### Density and volume per atom of crystals that contain nickel

Below are 15 crystals that contain nickel. Their density and volume per atom were calculated with r2SCAN. The program was the unnamed code. The column with the mean atomic mass needs no calculation. The formula determines it.

```
crystal    structure  density (g/cm³)  mean atomic mass (u)  volume per atom (Å³)
FeNi          P4/mmm              8.5                 57.27                  11.2
Al3Ni           Pnma              4.0                 34.91                  14.3
AlNi     zinc blende              3.8                 42.84                  18.7
AlNi            R-3m              5.8                 42.84                  12.2
NiO        CsCl type              7.2                 37.35                   8.7
AlNi            Cmmm              6.1                 42.84                  11.7
Ni3Si          Fm-3m              8.1                 51.04                  10.5
ZnCd3Ni        Pm-3m              6.5                 92.26                  23.5
NiSi            Pmmn              6.4                 43.39                  11.3
AlNi       CsCl type              6.1                 42.84                  11.7
NaNiO2          R-3m              4.9                 28.42                   9.7
AlNi2          P-3m1              7.1                 48.12                  11.2
NiGe            R-3m              8.4                 65.66                  12.9
Ni2Si         P6/mmm              7.4                 48.49                  10.8
NiBi       NiAs type             11.5                133.84                  19.3
```

The highest density in the table belongs to NiBi, at 11.5 g/cm³. The lowest belongs to AlNi (zinc blende), at 3.8 g/cm³. Crystals with a higher mean atomic mass mostly have a higher density as well.

Not every pair follows the trend. For ZnCd3Ni, the mean atomic mass is 92.26 u and the density is 6.5 g/cm³. For Ni3Si, they are 51.04 u and 8.1 g/cm³. So ZnCd3Ni has the higher mean atomic mass but the lower density. ZnCd3Ni has the heavier atoms. Still, it is the less dense of the two. Its atoms take up more room, 23.5 Å³ per atom against 10.5 Å³ for Ni3Si. Density is mean atomic mass over volume per atom, so this explains the result. Group the crystals by whether they contain aluminium. There are 6 that do, with a mean density of 5.5 g/cm³. The others have a mean density of 7.7 g/cm³.